Calculated gap between filled and empty levels and distance to the site's neighbours of sulfur-doped crystals that contain selenium

For 6 sulfur-doped crystals that contain selenium we have calculated the gap between filled and empty levels and distance to the site's neighbours with GFN1-xTB, using tblite 0.8.0, and the results are collected in the following table.

```
crystal,crystal structure,defect,gap between filled and empty levels (eV),mean distance to neighbours (Å)
ZrSe2,Pca2_1,"S-doped, cell of 24 atoms",0.41,2.7235
WMo3TeSe7,Cm,"S-doped, cell of 24 atoms",0.97,2.4637
WMoSe4,Pmma,"S-doped, cell of 24 atoms",1.21,2.4451
PtSe2,–,"S-doped, sheet, cell of 36 atoms",1.04,2.4385
WMo2Se6,Cm,"S-doped, cell of 27 atoms",1.21,2.4338
WSe2,P6_3/mmc,"S-doped, cell of 24 atoms",1.34,2.4220
```

Of all the crystals in the table, S-doped WSe2 has the largest gap between filled and empty levels, 1.34 eV, and S-doped ZrSe2 the smallest, 0.41 eV. As a broad tendency, the crystals with the larger distance to the site's neighbours are those with the smaller gap between filled and empty levels, but the tendency admits exceptions. Exceptions exist, and S-doped WMoSe4 and S-doped PtSe2 provide one. Although S-doped WMoSe4 has the larger distance to the site's neighbours of the two, 2.4451 Å against 2.4385 Å, its gap between filled and empty levels of 1.21 eV is larger than that of S-doped PtSe2, 1.04 eV.